Calculations with PBEsol in CP2K were carried out for 10 crystals of three elements, and the resulting minimum direct gaps are collected in the table. The crystal structures had been relaxed beforehand with rev-vdW-DF2, a different method from the one used here. The column with the mean atomic mass is derived from the formula, not from the calculated results.

| crystal | structure | minimum direct gap (eV) | mean atomic mass (u) |
|---|---|---|---|
| GePb3O4 | Cm | 1.9 | 94.8 |
| MgSn3O4 | P4mm | 1.7 | 55.6 |
| ZnSn3O4 | P4mm | 1.6 | 60.7 |
| WMoS4 | P-6m2 | 1.5 | 68.0 |
| CdSn3O4 | P4mm | 1.2 | 66.6 |
| ZrPtS4 | P-3m1 | 1.0 | 69.1 |
| W2Te3Se | C2/m | 0.9 | 138.2 |
| Sb2TeO2 | R3m | 0.8 | 80.6 |
| Sn3Se5S | P3m1 | 0.7 | 87.0 |
| As2TeO2 | R3m | 0.5 | 61.9 |

The largest minimum direct gap in the table is found for GePb3O4 (1.9 eV), and the smallest minimum direct gap for As2TeO2 (0.5 eV). When mean atomic mass is compared with minimum direct gap, no clear pattern is found for these crystals. The 3 crystals that contain tellurium have a mean minimum direct gap of 0.7 eV. For the remaining crystals it is 1.4 eV.